# Calculated values of minimum direct gap and ionisation energy for films that contain gallium

For 17 films that contain gallium, the minimum direct gap and ionisation energy were calculated with HSE06, using the unnamed code. The results are collected in the following table.

```
crystal            crystal structure    film  minimum direct gap (eV)  ionisation energy (eV)
RbGaSbH(11-20)                  P3m1  10.9 Å                    2.275                   4.299
Ga2GeTe(110)                   I-42d  16.8 Å                    1.240                   4.926
GaAlSb2(110)                   I-42d  17.4 Å                    1.499                   5.032
GaBiO3(001)                     Pcca   9.9 Å                    2.893                   5.152
GaCdSbSe(11-20)                  R3m  10.8 Å                    1.702                   5.425
Al2Ga3SbP4(11-20)                R3m   5.9 Å                    0.746                   5.512
GaAlAs2(110)                   I-42d   6.0 Å                    1.071                   5.644
Ga2In2Te5S(010)                   Cm   4.2 Å                    2.053                   6.090
ZnGaAgSe3(010)                    Cm   6.0 Å                    2.520                   6.189
Zn2GaNO2(100)                 Cmc2_1  14.4 Å                    2.770                   6.281
GaAg2BS4(100)                    I-4  11.0 Å                    2.243                   6.291
SrAlGaSe4(101)                P4/nbm   9.6 Å                    2.923                   6.325
SrAlGaS4(101)                 P4/nbm   9.2 Å                    3.576                   6.704
Ga2O3(100)                      Pbcn  14.7 Å                    4.130                   7.525
NbGaO4(001)                     P2/c   7.4 Å                    4.269                   7.785
GaBiTeO6(11-20)                 P312  10.4 Å                    3.711                   7.830
TaGaO4(001)                     P2/c   9.9 Å                    4.577                   8.010
```

The minimum direct gap ranged from 0.746 eV for Al2Ga3SbP4(11-20) to 4.577 eV for TaGaO4(001). Crystals with a larger minimum direct gap tended to have a higher ionisation energy as well. An exception was found in RbGaSbH(11-20) and GaAlAs2(110). Although the minimum direct gap was larger for RbGaSbH(11-20) (2.275 eV) than for GaAlAs2(110) (1.071 eV), the ionisation energy of RbGaSbH(11-20) was lower: 4.299 eV against 5.644 eV.